Values: mean nearest-neighbour distance, density and band gap of 12 crystals of two elements, obtained from PBE+D3(BJ) calculations run in Quantum ESPRESSO 7.5. The column of mean atomic mass is taken from the formula alone. As usual for PBE+D3(BJ), band gaps are likely smaller than measured values.

| crystal | structure | mean nearest-neighbour distance (Å) | density (g/cm³) | mean atomic mass (u) | band gap (eV) |
|---|---|---|---|---|---|
| AlSb | rock salt | 2.84 | 5.39 | 74 | 0.0 |
| SrSi | Cmcm | 2.84 | 3.61 | 58 | 0.0 |
| AuO2 | I4_1/amd | 2.02 | 9.06 | 76 | 0.0 |
| BiSe | P2_1/c | 2.76 | 8.12 | 144 | 0.0 |
| BiS2 | Pa-3 | 2.74 | 6.06 | 91 | 0.0 |
| GaAs | zinc blende | 2.46 | 5.25 | 72 | 0.4 |
| ZnSe | zinc blende | 2.45 | 5.29 | 72 | 1.3 |
| Na2S | antifluorite | 2.79 | 1.93 | 26 | 2.6 |
| SrO | NiAs type | 2.56 | 5.14 | 52 | 3.1 |
| SnH4 | Pban | 1.72 | 2.56 | 25 | 4.8 |
| Al2O3 | Pbcn | 1.87 | 4.01 | 20 | 5.5 |
| H2O | Cmc2_1 | 1.02 | 1.03 | 6 | 5.6 |

The mean atomic mass mostly rises with the density: a higher density tends to come with a higher mean atomic mass. The trend fails for Al2O3 against Na2S. With the higher density (4.01 g/cm³ against 1.93 g/cm³), Al2O3 has the lower mean atomic mass (20 u against 26 u). Na2S is less dense than Al2O3 although its atoms are heavier, because they take up more room: 22.3 Å³ per atom against 8.4 Å³.